Below, the electron affinity and band gap are listed for 8 films that contain mercury. These values were obtained from calculations with r2SCAN+rVV10 in VASP 6.6.1. The calculations were done on structures that had previously been relaxed with r2SCAN.

| crystal | crystal structure | film | electron affinity (eV) | band gap (eV) |
|---|---|---|---|---|
| KHgS(001) | C2/m | 21.3 Å | 1.94 | 1.3 |
| ZnHg2Te3(010) | Imm2 | 13.8 Å | 4.29 | 0.9 |
| Hg2TeSe(11-20) | R3m | 9.1 Å | 4.45 | 0.9 |
| HgS(110) | zinc blende | 4.2 Å | 4.30 | 1.4 |
| HgSe(110) | zinc blende | 17.4 Å | 5.19 | 0.3 |
| MgHg2Te3(100) | I-4m2 | 9.2 Å | 4.16 | 1.3 |
| Cd2HgTe2S(010) | Imm2 | 8.9 Å | 4.52 | 1.0 |
| MgBeHgS3(11-20) | P3m1 | 5.8 Å | 3.61 | 2.4 |

The largest electron affinity in the table is found for HgSe(110) (5.19 eV), and the smallest for KHgS(001) (1.94 eV). The electron affinity and the band gap broadly run in opposite directions: the crystals with a larger electron affinity mostly have a smaller band gap. Against this tendency, HgS(110) has a larger electron affinity than KHgS(001) (4.30 eV against 1.94 eV) and still a larger band gap (1.4 eV against 1.3 eV). For the 4 crystals that contain sulfur, the mean electron affinity is 3.59 eV. For the remaining ones, it is 4.52 eV.